Below are calculated values of volume per atom, effective electron mass and effective hole mass for 8 crystals that contain tellurium. All calculations used LDA in GPAW.

| crystal | volume per atom (Å³) | electron mass (mₑ) | hole mass (mₑ) |
|---|---|---|---|
| In2CdTe4 (I-4) | 32.85 | 0.1 | 0.1 |
| CdTe (wurtzite) | 32.60 | 0.1 | 0.2 |
| Al2CdTe4 (I-4) | 30.48 | 0.3 | 0.3 |
| Mg2AlCuTe4 (I-42m) | 28.96 | 0.1 | 0.4 |
| ZnGa2Te4 (I-4) | 28.44 | 0.3 | 0.2 |
| Al3GaTe2Se2 (P3m1) | 26.52 | 0.4 | 0.3 |
| Al3CuAs2Te2 (P-4m2) | 24.15 | 0.4 | 0.3 |
| Na2TeH2O (Pm) | 17.36 | 0.3 | 0.7 |

The volume per atom is largest for In2CdTe4, at 32.85 Å³, and smallest for Na2TeH2O, at 17.36 Å³. Sorting by effective electron mass shows a tendency: a larger effective electron mass is usually paired with a smaller volume per atom. Al3GaTe2Se2 departs from the tendency relative to Na2TeH2O: a larger effective electron mass (0.4 mₑ against 0.3 mₑ) with a larger volume per atom (26.52 Å³ against 17.36 Å³). Averaged over the 3 crystals that contain cadmium, the volume per atom is 31.98 Å³. Over the remaining crystals it is 25.09 Å³.